The 16 crystals that contain selenium in the table below were calculated with PET-OMAD-S in UPET, and for each we give the elastic constant C11, bulk modulus and elastic constant C33. It should be kept in mind that calculations like these do not show whether each of these crystals can be made, and some have so far existed only on paper.

```
crystal              C11 (GPa)  bulk modulus (GPa)  C33 (GPa)
WSeO6 (P4/mmm)           502.4              160.10     457.29
HfGeSe (P4/nmm)          184.0              113.43     193.10
WSe3 (P6/mmm)            124.4               63.09     168.66
Zn2BeSeS2 (P3m1)         126.0               75.27     153.91
Cu4SeS3 (P3m1)           104.7               88.45     130.95
Zn2CdHgSe2S2 (P3m1)       86.7               60.33     109.30
Zn3CdSe3S (R3m)          101.4               62.19     106.78
Be2HgTe2Se (I-4m2)        95.4               56.88      88.10
Cd2HgSe3 (P3m1)           75.2               50.84      78.21
Sn6SeS5 (P-3m1)           93.1               59.89      74.07
GePb2Se3 (P-3m1)          83.9               52.05      73.28
CdAg2SiSe4 (I-42m)        69.0               56.01      70.97
Zn6Te5Se (P-4m2)          87.9               50.14      69.98
TlCuSe2 (I-42d)           67.5               55.12      69.38
Mg2TeSe (I-42d)           46.0               37.92      44.83
AlPSe4 (I-4)              34.2               19.31      33.89
```

Crystals with a higher elastic constant C33 mostly show a higher bulk modulus too, although not every pair need follow this. One departure concerns Cd2HgSe3 and CdAg2SiSe4. With 78.21 GPa, Cd2HgSe3 has a higher elastic constant C33 than CdAg2SiSe4 with 70.97 GPa, but its bulk modulus is lower: 50.84 GPa compared with 56.01 GPa. A second exception is WSe3, which has a higher elastic constant C33 than Cu4SeS3 (168.66 GPa against 130.95 GPa), yet its bulk modulus is lower than that of Cu4SeS3 (63.09 GPa against 88.45 GPa). The bulk modulus is highest for WSeO6 (160.10 GPa) and lowest for AlPSe4 (19.31 GPa).